Below are the minimum direct gaps of 16 crystals of space group P3m1. They were calculated with HSEsol. The program was the unnamed code. The crystal structures had been relaxed beforehand with a different method, PBEsol. The mean atomic mass is fixed by the composition. It was not calculated.

| crystal | mean atomic mass (u) | minimum direct gap (eV) |
|---|---|---|
| MgPb5Te3Se3 | 140 | 1.5 |
| AlB2Sb2As | 61 | 1.9 |
| B3Sb2As | 58 | 1.1 |
| ZnSnO2 | 54 | 1.6 |
| ScInN2 | 47 | 2.4 |
| LaScO3 | 46 | 5.3 |
| Zn5CdO6 | 45 | 1.6 |
| Y3AlN4 | 44 | 3.1 |
| MgSnN2 | 43 | 0.7 |
| CaZn5O6 | 39 | 2.4 |
| MgGeN2 | 31 | 1.4 |
| Al2GaN3 | 28 | 4.4 |
| Si5SnC6 | 28 | 3.3 |
| B3AsPN | 25 | 1.1 |
| NaLiS2 | 24 | 2.2 |
| MgSiN2 | 20 | 2.9 |

Sorting these crystals by mean atomic mass gives no clear pattern in the minimum direct gap.